Crystals with the antifluorite structure: calculated longitudinal speed of sound, elastic constant C44 and mean nearest-neighbour distance

Using VASP, we computed the longitudinal speed of sound, elastic constant C44 and mean nearest-neighbour distance of 11 crystals with the antifluorite structure at the PBE level. The results are listed in the table.

| crystal | longitudinal speed of sound (km/s) | C44 (GPa) | mean nearest-neighbour distance (Å) |
|---|---|---|---|
| K2Se | 3.487 | 7.73 | 3.36 |
| K2S | 4.209 | 8.49 | 3.23 |
| Ca2Si | 5.990 | 19.75 | 3.10 |
| Hg2Sn | 1.899 | 0.90 | 3.07 |
| Mg2Pb | 3.407 | 21.74 | 2.99 |
| Na2S | 5.360 | 17.34 | 2.84 |
| Mg2Si | 7.653 | 45.40 | 2.75 |
| Al2Au | 4.563 | 49.55 | 2.62 |
| Al2Pt | 4.810 | 44.86 | 2.57 |
| Na2O | 6.043 | 24.03 | 2.42 |
| Be2C | 14.377 | 203.10 | 1.88 |

Among the crystals considered, K2Se has the largest mean nearest-neighbour distance (3.36 Å), whereas Be2C has the smallest mean nearest-neighbour distance (1.88 Å). In general, the elastic constant C44 decreases as the mean nearest-neighbour distance increases, so that a larger mean nearest-neighbour distance mostly goes with a lower elastic constant C44. For K2S and Hg2Sn the trend is reversed: K2S has the larger mean nearest-neighbour distance of the two (3.23 Å against 3.07 Å), while its elastic constant C44 is higher (8.49 GPa against 0.90 GPa). A further exception concerns Mg2Si and Na2O: Mg2Si has the larger mean nearest-neighbour distance (2.75 Å against 2.42 Å), yet its elastic constant C44 of 45.40 GPa is higher than the 24.03 GPa found for Na2O.